Listed here are 19 crystals of the CsCl type with their elastic constant C44 and lattice parameter a, all calculated with EAM using LAMMPS.

```
crystal  C44 (GPa)  a (Å)
AlPt         33.99   3.14
TaCo         91.53   3.05
AlNi        121.11   2.83
AuPd         69.77   3.18
TiAu         58.52   3.31
WMo         132.88   3.17
MgAu         65.94   3.37
AgPb         27.45   3.59
CoCu        102.74   2.86
FeCo        129.10   2.83
AlCo        130.85   2.80
TiPd         81.90   3.22
FePd         91.28   2.97
TaW         120.13   3.23
TiCu         84.07   3.09
TiAg         70.58   3.29
CoAg         73.10   3.05
MgAg         50.65   3.40
CuAg         62.44   3.09
```

The values of elastic constant C44 span the interval between AgPb, with 27.45 GPa, and WMo, with 132.88 GPa. The lattice parameters a and elastic constants C44 broadly run in opposite directions: crystals with a larger lattice parameter a mostly show a lower elastic constant C44. One departure from the tendency involves WMo and FePd. Although WMo has the larger lattice parameter a of the two, at 3.17 Å against 2.97 Å, its elastic constant C44 of 132.88 GPa is higher than the 91.28 GPa of FePd. Averaged over the 5 crystals that contain silver, the elastic constant C44 is 56.84 GPa. For the others the mean is 93.84 GPa.